### Results for point defects in crystals that contain nitrogen: maximum shift of a host atom and defect formation energy

The following 8 point defects in crystals that contain nitrogen were calculated with SevenNet-0 in SevenNet 0.13.0, and the table gives their maximum shift of a host atom and defect formation energy.

| crystal | crystal structure | defect | max. shift of a host atom (Å) | defect formation energy (eV) |
|---|---|---|---|---|
| Nb4C3N | Fmm2 | N-on-C antisite (site 1 of 2), cell of 24 atoms | 0.0 | -1.51 |
| Si5GeN8 | I-4 | Si-on-N antisite (next to 3 Si), cell of 28 atoms | 0.3 | 6.71 |
| Ta3Nb4VN8 | Cm | Nb vacancy (site 3 of 4), cell of 31 atoms | 0.1 | 1.77 |
| Si2GeN4 | Pm | N vacancy (site 2 of 8), cell of 27 atoms | 0.2 | 2.99 |
| ZrN | NiAs type | H interstitial, cell of 37 atoms | 0.1 | 0.62 |
| Si2GeSn3N8 | Pm | Sn-on-Si antisite (site 1 of 2), cell of 28 atoms | 0.4 | 3.40 |
| Ga3InN4 | P3m1 | N vacancy (site 1 of 4), cell of 31 atoms | 0.2 | 3.63 |
| ZnSiN2 | R3m | Zn-on-Si antisite, −1.2% biaxial strain in the (0001) plane, cell of 28 atoms | 0.2 | 2.45 |

The defect formation energy ranges from -1.51 eV for the N-on-C antisite in Nb4C3N to 6.71 eV for the Si-on-N antisite in Si5GeN8. In general, the maximum shift of a host atom is larger where the defect formation energy is higher. The relation is a tendency, not a rule. A counterexample is the Si-on-N antisite in Si5GeN8 against the Sn-on-Si antisite in Si2GeSn3N8: its defect formation energy is higher (6.71 eV against 3.40 eV), but its maximum shift of a host atom of 0.3 Å is smaller than the 0.4 Å of the Sn-on-Si antisite in Si2GeSn3N8. The defects are neutral. Their energies refer to atoms exchanged with the pure elements.